We run G0W0@PBE calculations in VASP 6.6.1 on 13 crystals that contain oxygen and collect their minimum direct gaps in the table below. We don't relax the structures in these runs. That step uses HSE06, a different method, and happens first. One column is not a calculated result: the mean atomic mass, which we read off the formula.

```json
[
  {"crystal": "SiO2 (I-42d)", "mean atomic mass (u)": 20.0, "minimum direct gap (eV)": 8.94},
  {"crystal": "Na2CO3 (P6_3/mmc)", "mean atomic mass (u)": 17.7, "minimum direct gap (eV)": 5.97},
  {"crystal": "LiScO2 (R-3m)", "mean atomic mass (u)": 21.0, "minimum direct gap (eV)": 5.35},
  {"crystal": "Ba2TiSnO6 (Fm-3m)", "mean atomic mass (u)": 53.7, "minimum direct gap (eV)": 4.88},
  {"crystal": "Li2LaAlO4 (C2/m)", "mean atomic mass (u)": 30.5, "minimum direct gap (eV)": 4.63},
  {"crystal": "BaCaTi2O6 (Pmm2)", "mean atomic mass (u)": 36.9, "minimum direct gap (eV)": 4.19},
  {"crystal": "BaSrTi2O6 (Pmm2)", "mean atomic mass (u)": 41.7, "minimum direct gap (eV)": 4.08},
  {"crystal": "CuScO2 (R-3m)", "mean atomic mass (u)": 35.1, "minimum direct gap (eV)": 3.49},
  {"crystal": "ScAuO2 (R-3m)", "mean atomic mass (u)": 68.5, "minimum direct gap (eV)": 3.06},
  {"crystal": "LaAlAg2O4 (C2/m)", "mean atomic mass (u)": 55.7, "minimum direct gap (eV)": 2.72},
  {"crystal": "LaAlCu2O4 (C2/m)", "mean atomic mass (u)": 44.6, "minimum direct gap (eV)": 2.45},
  {"crystal": "LaAlAu2O4 (C2/m)", "mean atomic mass (u)": 78.0, "minimum direct gap (eV)": 2.45},
  {"crystal": "Cd4SiGeO8 (P2/m)", "mean atomic mass (u)": 48.5, "minimum direct gap (eV)": 1.84}
]
```

The minimum direct gap runs from 1.84 eV for Cd4SiGeO8 up to 8.94 eV for SiO2. Mean atomic mass and minimum direct gap tend to pull in opposite directions here: a higher mean atomic mass usually comes with a smaller minimum direct gap. Ba2TiSnO6 breaks this: its mean atomic mass is 53.7 u against 35.1 u for CuScO2, so it has the higher mean atomic mass, yet its minimum direct gap of 4.88 eV is larger than the 3.49 eV of CuScO2. LaAlCu2O4 2.45 eV, LaAlAg2O4 2.72 eV, LaAlAu2O4 2.45 eV: we swap one element down its group, but the minimum direct gap doesn't move in one direction all the way. Whether all of these crystals can be made is something these calculations do not show. A few exist only on paper.